Tabulated are calculated lattice parameter c, formation energy and maximum zone-centre phonon frequency without LO shift (PET-MAD-S 1.6, UPET) for 13 crystals of the WC type.

```
crystal	c (Å)	formation energy (eV/atom)	max. phonon at Γ, no LO shift (cm⁻¹)
VN	2.6396	-1.3933	614
MoN	2.8537	-0.4385	392
TaC	2.8541	-0.2871	432
WC	2.8543	-0.2225	593
NbN	2.8846	-1.3673	514
AlRu	3.8990	-0.4484	359
CuIr	4.2592	0.0865	249
RuMo	4.2936	0.0791	148
TiCu	4.3894	0.1276	267
MgRu	4.3931	0.1900	322
LiAl	4.5996	-0.0708	422
ZnAl	4.6334	0.0705	237
CdPb	5.3361	0.0855	93
```

Crystals with a larger lattice parameter c mostly have a lower maximum zone-centre phonon frequency without LO shift. Counter to this, the maximum zone-centre phonon frequency without LO shift of LiAl (422 cm⁻¹) is higher than that of CuIr (249 cm⁻¹), although LiAl has the larger lattice parameter c (4.5996 Å against 4.2592 Å).

The maximum zone-centre phonon frequency without LO shift ranges from 93 cm⁻¹ for CdPb to 614 cm⁻¹ for VN. Crystals that contain nitrogen (3 in total) average 507 cm⁻¹ in maximum zone-centre phonon frequency without LO shift, the others 312 cm⁻¹.